Computed distance to the site's neighbours and change in volume per atom across tungsten-doped crystals

Using VASP with PBEsol, the distance to the site's neighbours and change in volume per atom were calculated for 10 tungsten-doped crystals, and the table below gives the values.

| crystal | crystal structure | defect | mean distance to neighbours (Å) | change in volume (%) |
|---|---|---|---|---|
| Nb | bcc | W-doped, cell of 32 atoms | 2.798 | -0.382 |
| Rb2MoO4 | C2/m | W-doped, cell of 28 atoms | 1.794 | 0.321 |
| ZrN | rock salt | W-doped, cell of 32 atoms | 2.253 | -1.175 |
| ZrTiH4 | C2/m | W-doped, cell of 24 atoms | 1.888 | -3.192 |
| HfTa2NbN4 | P-6m2 | W-doped, cell of 32 atoms | 2.197 | -0.774 |
| Zr3HfC4 | Pm-3m | W-doped, cell of 32 atoms | 2.247 | -1.407 |
| Nb3CN2 | P-6m2 | W-doped, cell of 24 atoms | 2.202 | -0.677 |
| LuTaO4 | C2/c | W-doped, cell of 24 atoms | 1.900 | -0.048 |
| Hf4CN | Cmmm | W-doped, cell of 24 atoms | 2.149 | -1.722 |
| ScTaC2 | R-3m | W-doped, cell of 28 atoms | 2.179 | -0.740 |

Comparing change in volume per atom with distance to the site's neighbours across the table reveals no clear pattern. Averaged over the 3 crystals that contain zirconium, the change in volume per atom is -1.925 %. For the remaining crystals the mean is -0.575 %.